**Calculated values of lattice parameter a and maximum zone-centre phonon frequency without LO shift across crystals of space group P3m1 that contain sulfur**

The table below lists the calculated lattice parameter a and maximum zone-centre phonon frequency without LO shift of 10 crystals of space group P3m1 that contain sulfur. All values were obtained with LDA in CP2K.

```
crystal,a (Å),"max. phonon at Γ, no LO shift (cm⁻¹)"
SnPbCS,3.58,660.5
MgZn2S3,3.82,387.1
TiSnSeS3,3.52,368.5
Zn3PbS4,3.80,345.2
Cd3SeS2,4.16,298.0
Hg3SeS2,4.18,281.0
ZnPb2SeS2,3.93,245.7
CdPb2SeS2,4.07,236.5
SnPbSeS,3.99,212.0
Pb2SeS,4.96,161.2
```

The lattice parameter a and the maximum zone-centre phonon frequency without LO shift largely run against each other, so a larger lattice parameter a mostly comes with a lower maximum zone-centre phonon frequency without LO shift. An exception is Hg3SeS2: its lattice parameter a is larger than that of SnPbSeS (4.18 Å against 3.99 Å), yet its maximum zone-centre phonon frequency without LO shift is higher (281.0 cm⁻¹ against 212.0 cm⁻¹). The values of the lattice parameter a span from 3.52 Å, found for TiSnSeS3, to 4.96 Å, found for Pb2SeS.